## Crystals that contain tellurium: band gaps

Calculated with LDA in Quantum ESPRESSO 7.5, the band gaps of 9 crystals that contain tellurium are set out below. The geometries were taken from an earlier relaxation with rVV10. Mean atomic masses are taken from the formulae and do not come from the calculations.

| crystal | structure | mean atomic mass (u) | band gap (eV) |
|---|---|---|---|
| Pt2TeSeS2 | P3m1 | 110.1 | 0.000 |
| Re2TeSeS2 | P3m1 | 107.2 | 0.000 |
| V2Pb2Te5 | P-3m1 | 128.3 | 0.000 |
| ReWTe2S2 | P3m1 | 114.9 | 0.000 |
| WTeSe | P-3m1 | 130.1 | 0.579 |
| CdPbTeSe | R3m | 131.5 | 0.755 |
| WTe2 | P6_3/mmc | 146.3 | 0.758 |
| ZnPbTeSe | R3m | 119.8 | 0.769 |
| As2TeH4C | P2_1/c | 36.7 | 1.126 |

In this table the mean atomic mass and the band gap show no clear relation. For the 3 crystals that contain sulfur, the band gap averages 0.000 eV. The remaining entries average 0.664 eV.

It should be borne in mind that calculations such as these do not establish whether the crystals can be made. Several exist only on paper.